Calculations with OFR2 in VASP provided the Fermi velocity and density of states near the Fermi level of 11 crystals of two elements, which are listed in the table below. The crystal structures used in these calculations had previously been relaxed with r2SCAN. The mean atomic mass requires no calculation, since it is determined by the formula alone.

| crystal | structure | mean Fermi velocity (×10⁵ m/s) | mean atomic mass (u) | DOS within 0.2 eV of the Fermi level (states/eV per atom) |
|---|---|---|---|---|
| BaSi2 | CdI2 type | 5.412 | 64.50 | 0.3 |
| AgPd | R-3m | 6.497 | 107.15 | 0.5 |
| CuPd | R-3m | 6.097 | 84.98 | 0.5 |
| BaSi2 | P6/mmm | 5.578 | 64.50 | 0.6 |
| V2In | I4/mmm | 3.576 | 72.23 | 0.7 |
| AuPd | R-3m | 4.868 | 151.69 | 0.7 |
| FeNi3 | Cu3Au type | 3.209 | 57.98 | 0.7 |
| VCu3 | P4/mmm | 3.684 | 60.40 | 0.7 |
| Nb2Mo | I4/mmm | 5.191 | 93.92 | 0.9 |
| Hf2Mo | I4/mmm | 3.367 | 150.98 | 1.4 |
| PdPt | R-3m | 3.380 | 150.75 | 1.9 |

For most pairs of crystals, the one with the higher density of states near the Fermi level has the lower Fermi velocity. One counterexample is Nb2Mo, whose density of states near the Fermi level of 0.9 states/eV per atom is higher than that of V2In (0.7 states/eV per atom). Its Fermi velocity of 5.191 ×10⁵ m/s is nevertheless higher than the 3.576 ×10⁵ m/s found for V2In. With 1.9 states/eV per atom, the density of states near the Fermi level of PdPt is the highest in the table. That of BaSi2 (CdI2 type), 0.3 states/eV per atom, is the lowest.